Here are the calculated volume per atom, maximum atomic spin moment and formation energy of 9 crystals of four elements. Method: PBE, run in VASP 6.6.1.

```
crystal        structure  volume per atom (Å³)  max. spin moment of an atom (μB)  formation energy (eV/atom)
MnIrRuSn7           Fmm2                 21.36                              2.24                       -0.11
ScNb2Co5B2          Cmmm                 11.72                              0.00                       -0.39
Y4Co4CuP8           Amm2                 15.88                              0.50                       -0.95
TiMn4Ru12Re12      I-43m                 14.80                              3.45                       -0.02
Mn2BiPO6             R3m                 13.33                              3.82                       -1.47
Ca3Sc2Mn17Ge8       Amm2                 15.62                              2.57                       -0.09
V3Co3AsP              C2                 12.31                              0.24                       -0.40
FeNi2W3B           Fd-3m                 12.49                              1.59                       -0.04
MgCdCu2O4           P3m1                 13.07                              0.48                       -1.08
```

In this set, the maximum atomic spin moment does not follow the formation energy in any clear way. TiMn4Ru12Re12 has the highest formation energy, at -0.02 eV/atom. Mn2BiPO6 has the lowest formation energy, at -1.47 eV/atom. Of the crystals, 3 contain phosphorus. Their mean formation energy is -0.94 eV/atom, against -0.29 eV/atom for the others.